Calculations with PBEsol, carried out in GPAW, gave the density of states near the Fermi level, surface energy and work function of 8 films that contain nitrogen shown in the table.

| crystal | crystal structure | film | DOS within 0.2 eV of the Fermi level (states/eV per atom) | surface energy (J/m²) | work function (eV) |
|---|---|---|---|---|---|
| Ru2N(11-20) | R-3m | 6.8 Å | 1.115 | 2.151 | 4.7 |
| ZrTiN2(10-10) | R-3m | 5.4 Å | 0.569 | 2.917 | 3.8 |
| ZrMoN2(11-20) | P-6m2 | 7.5 Å | 0.718 | 1.855 | 3.8 |
| Ti3MoN2(010) | Imm2 | 8.3 Å | 0.867 | 2.110 | 3.6 |
| Hf4Al2CN(11-20) | P-3m1 | 4.8 Å | 0.651 | 2.380 | 3.6 |
| Ti2CN(110) | P4/mmm | 10.6 Å | 0.305 | 1.658 | 3.5 |
| ZrHf2CN2(010) | Imm2 | 4.5 Å | 0.393 | 1.886 | 2.6 |
| HfN(001) | rock salt | 6.8 Å | 0.318 | 1.690 | 2.3 |

In most cases, a larger work function was accompanied by a higher density of states near the Fermi level. For ZrTiN2(10-10) and Ti3MoN2(010), the relation was reversed: ZrTiN2(10-10) had the larger work function (3.8 eV, compared with 3.6 eV), yet its density of states near the Fermi level (0.569 states/eV per atom) was lower than that of Ti3MoN2(010) (0.867 states/eV per atom). Averaged over the 3 crystals that contain carbon, the density of states near the Fermi level was 0.450 states/eV per atom, whereas the average over the rest was 0.717 states/eV per atom.